The 11 crystals that contain oxygen in the table were treated with LDA in the unnamed plane-wave code, and their volume per atom and band gap are given as calculated.

| crystal | volume per atom (Å³) | band gap (eV) |
|---|---|---|
| SiO2 (Ia-3) | 12.29 | 5.8 |
| SiO2 (P6_422) | 13.50 | 5.5 |
| SiO2 (Pmma) | 17.36 | 5.4 |
| Zn3Sb4O6F6 (I-43m) | 13.66 | 2.7 |
| PbZrO3 (Amm2) | 14.10 | 2.6 |
| CaTiO3 (Pnma) | 10.68 | 2.4 |
| TiO2 (anatase) | 11.02 | 2.1 |
| Ga2O3 (Cmcm) | 8.95 | 1.8 |
| Ag3O (P-31m) | 14.20 | 0.0 |
| CuO (Cccm) | 10.28 | 0.0 |
| PbO2 (P4_2/mnm) | 13.77 | 0.0 |

The smallest volume per atom, 8.95 Å³, belongs to Ga2O3, and the largest, 17.36 Å³, to SiO2 (Pmma). The volume per atom and the band gap show no clear relation in this table. Zn3Sb4O6F6 and PbO2 are almost alike in volume per atom, at 13.66 Å³ and 13.77 Å³, while their values of band gap, 2.7 eV and 0.0 eV, are well apart. Averaged over the 3 crystals that contain silicon, the volume per atom is 14.38 Å³, against 12.08 Å³ for the rest. Measured band gaps are usually larger than those obtained with LDA.